For 9 point defects in crystals that contain gold, I calculated the distance to the site's neighbours and change in volume per atom with r2SCAN in the unnamed code. The results are in the table below.

| crystal | crystal structure | defect | mean distance to neighbours (Å) | change in volume (%) |
|---|---|---|---|---|
| Au5Sn | R32 | Ga-doped, cell of 24 atoms | 2.942 | 0.057 |
| ThAu | Cmcm | Zr-doped, cell of 24 atoms | 2.967 | -1.833 |
| TiAu2 | I4/mmm | Hf-doped, cell of 27 atoms | 2.847 | 1.118 |
| CuAu | P4/mmm | 6.25% Ag | 2.751 | -0.117 |
| Mg4Ag3Au | Im-3m | Sn-doped, cell of 32 atoms | 2.923 | 1.052 |
| MgAu2Sn2Pb | R3m | 12.5% Ge | 2.663 | -1.260 |
| Cu3AuSn4 | P-3m1 | 6.25% Ge | 2.678 | -0.984 |
| BeAu | P2_13 | Ga-doped, cell of 32 atoms | 2.639 | -0.287 |
| Ba3Zn2Au2P4 | P-3m1 | Ag-doped, cell of 44 atoms | 2.648 | 0.240 |

There is no evident connection between the distance to the site's neighbours and the change in volume per atom among these crystals. The change in volume per atom ranges from -1.833 % for Zr-doped ThAu to 1.118 % for Hf-doped TiAu2.